Calculations with HSE06@PBE in GPAW 26.7.0 gave the electron affinity, ionisation energy and minimum direct gap listed here. The table holds 14 sheets that contain bromine. The crystal structures were relaxed beforehand with r2SCAN+D3(BJ).

```json
[
  {"crystal": "Mg4I5Br3", "form": "2 layers", "electron affinity (eV)": 2.35, "ionisation energy (eV)": 7.0, "minimum direct gap (eV)": 4.69},
  {"crystal": "CdBr2", "form": "3 layers", "electron affinity (eV)": 3.89, "ionisation energy (eV)": 8.0, "minimum direct gap (eV)": 4.08},
  {"crystal": "ZrPbBr6", "form": "single layer", "electron affinity (eV)": 3.50, "ionisation energy (eV)": 7.5, "minimum direct gap (eV)": 4.03},
  {"crystal": "InBr3", "form": "2 layers", "electron affinity (eV)": 4.13, "ionisation energy (eV)": 8.1, "minimum direct gap (eV)": 3.97},
  {"crystal": "Bi2BrClO2", "form": "2 layers", "electron affinity (eV)": 4.55, "ionisation energy (eV)": 7.9, "minimum direct gap (eV)": 3.91},
  {"crystal": "BiBr3", "form": "2 layers", "electron affinity (eV)": 3.98, "ionisation energy (eV)": 7.6, "minimum direct gap (eV)": 3.67},
  {"crystal": "BiBrO", "form": "3 layers", "electron affinity (eV)": 4.65, "ionisation energy (eV)": 7.7, "minimum direct gap (eV)": 3.46},
  {"crystal": "IrBr3", "form": "single layer", "electron affinity (eV)": 3.48, "ionisation energy (eV)": 6.6, "minimum direct gap (eV)": 3.15},
  {"crystal": "ZrBrN", "form": "single layer", "electron affinity (eV)": 3.90, "ionisation energy (eV)": 7.1, "minimum direct gap (eV)": 3.15},
  {"crystal": "NbS2Br2", "form": "single layer", "electron affinity (eV)": 3.40, "ionisation energy (eV)": 6.0, "minimum direct gap (eV)": 2.58},
  {"crystal": "CdGeBr6", "form": "2 layers", "electron affinity (eV)": 5.21, "ionisation energy (eV)": 7.7, "minimum direct gap (eV)": 2.54},
  {"crystal": "AuBr", "form": "4 layers", "electron affinity (eV)": 3.25, "ionisation energy (eV)": 5.8, "minimum direct gap (eV)": 2.51},
  {"crystal": "Nb2SeS3Br4", "form": "single layer", "electron affinity (eV)": 3.61, "ionisation energy (eV)": 5.9, "minimum direct gap (eV)": 2.30},
  {"crystal": "NbSeSBr2", "form": "2 layers", "electron affinity (eV)": 3.86, "ionisation energy (eV)": 5.8, "minimum direct gap (eV)": 1.93}
]
```

As a rule, a larger electron affinity comes with a higher ionisation energy. The rule is not strict. Compare NbSeSBr2 with Mg4I5Br3. NbSeSBr2 has the larger electron affinity: 3.86 eV against 2.35 eV. Its ionisation energy is lower, though: 5.8 eV against 7.0 eV.

Compare CdBr2 and NbSeSBr2. The electron affinity is almost equal (3.89 eV, 3.86 eV). The ionisation energy is not (8.0 eV, 5.8 eV). Consider the 3 crystals that contain niobium. On average their ionisation energy is 5.9 eV. The remaining crystals average 7.4 eV.